# Volume per atom and density of crystals of space group C2/m

The table lists the volume per atom and density of 9 crystals of space group C2/m, calculated with PBE+D3 in CP2K 2026.2. The mean atomic mass does not come from the calculations. It follows from the formula.

```
crystal    mean atomic mass (u)  volume per atom (Å³)  density (g/cm³)
BiSbTe2Se                132.98                 32.24             6.85
CuAsBr4                   76.35                 26.55             4.77
MgCdCl4                   46.42                 24.03             3.21
AuSbS2                    95.71                 21.38             7.43
InAgCl4                   60.75                 25.42             3.97
La5PN4                    78.16                 20.30             6.39
Se                        78.97                 22.63             5.79
CdSnO3                    55.82                 13.84             6.70
Bi4PIO4                  105.78                 20.56             8.54
```

The table shows a tendency for the mean atomic mass to increase with the density. CdSnO3 and CuAsBr4 go against this tendency: CdSnO3 has the higher density (6.70 g/cm³ against 4.77 g/cm³), yet its mean atomic mass is lower (55.82 u against 76.35 u). We compare the two factors of the density. The mean atomic mass of CuAsBr4 is higher, which raises its density, but its volume per atom of 26.55 Å³ exceeds the 13.84 Å³ of CdSnO3 by enough that CuAsBr4 is still the less dense crystal. The density ranges from 3.21 g/cm³ for MgCdCl4 to 8.54 g/cm³ for Bi4PIO4.